The values in the table are not measured but calculated: density of states near the Fermi level, formation energy and mean nearest-neighbour distance for 11 crystals that contain bromine, obtained with rVV10 in the unnamed code. Unlike the other columns, the mean atomic mass comes straight from the formula and not from the calculations. The calculations say nothing about whether each of these crystals can be made. Some of them exist only on paper so far.

\begin{tabular}{lrrrr}
\hline
crystal & DOS within 0.2 eV of the Fermi level (states/eV per atom) & mean atomic mass (u) & formation energy (eV/atom) & mean nearest-neighbour distance (Å) \\
\hline
ReSbBr (P-6m2) & 0.98 & 129.29 & 0.483 & 2.75 \\
ReAsBr (P-6m2) & 1.00 & 113.68 & 0.345 & 2.65 \\
LuSnPBr (R3m) & 0.60 & 101.14 & -0.927 & 2.81 \\
ZrPtAs2Br2 (Pm) & 0.26 & 99.33 & -0.743 & 2.66 \\
RePBr (P-6m2) & 0.89 & 99.03 & 0.268 & 2.57 \\
MoPBr (P-6m2) & 1.10 & 68.94 & -0.064 & 2.58 \\
FeNi2Br5Cl (P3m1) & 0.43 & 67.58 & -0.690 & 2.56 \\
MoBrN (P-6m2) & 0.88 & 63.29 & 0.107 & 2.39 \\
Mg2FeBr5Cl (P3m1) & 0.35 & 59.94 & -1.456 & 2.64 \\
CoSBr (Pmmn) & 0.28 & 56.97 & -0.592 & 2.32 \\
Al2BrN (P-6m2) & 0.06 & 36.97 & -0.623 & 2.26 \\
\hline
\end{tabular}

Of the crystals in the table, ReSbBr has the highest formation energy, 0.483 eV/atom, and Mg2FeBr5Cl the lowest, -1.456 eV/atom. Crystals with a higher formation energy mostly have a higher density of states near the Fermi level as well. A case that runs against it is CoSBr, whose formation energy of -0.592 eV/atom exceeds the -0.927 eV/atom of LuSnPBr, while its density of states near the Fermi level of 0.28 states/eV per atom is lower than the value for LuSnPBr, 0.60 states/eV per atom. The trend also fails for Al2BrN and Mg2FeBr5Cl: Al2BrN has the higher formation energy of the two (-0.623 eV/atom against -1.456 eV/atom), but its density of states near the Fermi level is lower, 0.06 states/eV per atom compared with 0.35 states/eV per atom for Mg2FeBr5Cl. In the series RePBr 0.268 eV/atom, ReAsBr 0.345 eV/atom, ReSbBr 0.483 eV/atom, only one element changes, and the formation energy increases every time it is replaced by the next heavier one.